Computed surface energy and band gap across films that contain aluminium

Calculations with PBE, carried out in VASP, give the surface energy and band gap of the 14 films that contain aluminium listed below.

```
crystal            crystal structure    film  surface energy (J/m²)  band gap (eV)
Al3AsP2(100)                   I-4m2   5.9 Å                  0.877            0.4
AlN(0001)                   P6_3/mmc  14.6 Å                  0.777            3.2
HfNbAlC(11-20)                 P-3m1   6.4 Å                  2.361            0.0
LiAlO2(11-20)                   R-3m   4.2 Å                  2.127            2.5
Al3Cu2(10-10)                  P-3m1   7.2 Å                  1.380            0.0
Al4Cu(001)                      C2/m  17.8 Å                  0.955            0.0
AlInP2(11-20)                    R3m   4.0 Å                  0.545            2.1
Sc2AlN3(10-10)                 P-3m1   5.4 Å                  2.391            1.8
GaAlN2(010)                   Pmc2_1   5.5 Å                  1.489            2.1
AlIn2SbP2(010)                  Imm2   6.4 Å                  0.595            0.0
AlAuO2(10-10)               P6_3/mmc   7.6 Å                  0.837            0.2
AlInCu2Se4(11-20)              P-3m1   3.9 Å                  0.018            1.9
Al3As2P(100)                   I-4m2   4.0 Å                  0.608            2.0
BaAl4(100)                    I4/mmm   4.6 Å                  0.809            0.0
```

With 2.391 J/m², Sc2AlN3(10-10) shows the highest surface energy of the set, whereas AlInCu2Se4(11-20), at 0.018 J/m², shows the lowest surface energy. No clear relation between band gap and surface energy appears in this table.